This table lists 9 zinc-doped crystals. For each one it gives the distance to the site's neighbours, change in volume per atom and maximum gap near the Fermi level. All values were calculated with PBE in Quantum ESPRESSO 7.5.

| crystal | crystal structure | defect | mean distance to neighbours (Å) | change in volume (%) | max. gap near the Fermi level (eV) |
|---|---|---|---|---|---|
| LiF | I4/mmm | Zn-doped, +0.5% biaxial strain in the (001) plane, cell of 32 atoms | 2.251 | 4.6 | 5.110 |
| LaGaO3 | R-3c | Zn-doped, cell of 30 atoms | 2.053 | 0.7 | 3.281 |
| NaLiTaNbO6 | R3 | Zn-doped, cell of 40 atoms | 2.256 | −1.7 | 2.930 |
| ScAlGa2N4 | P3m1 | Zn-doped, cell of 32 atoms | 2.069 | 1.1 | 2.241 |
| YGa6InN8 | P-42m | Zn-doped, cell of 32 atoms | 2.072 | 0.3 | 1.040 |
| AlCuTe2 | I-42d | Zn-doped, cell of 32 atoms | 2.666 | −0.2 | 1.019 |
| AlBAs2 | R3m | Zn-doped, cell of 28 atoms | 2.472 | 2.3 | 0.715 |
| AlGaIn2N4 | P3m1 | Zn-doped, cell of 32 atoms | 2.100 | 0.9 | 0.493 |
| AlB2P3 | P3m1 | Zn-doped, cell of 24 atoms | 2.252 | 3.7 | 0.456 |

Sort by the change in volume per atom and look at the maximum gap near the Fermi level. It jumps around. No clear relation. The change in volume per atom runs from −1.7 % for Zn-doped NaLiTaNbO6 up to 4.6 % for Zn-doped LiF.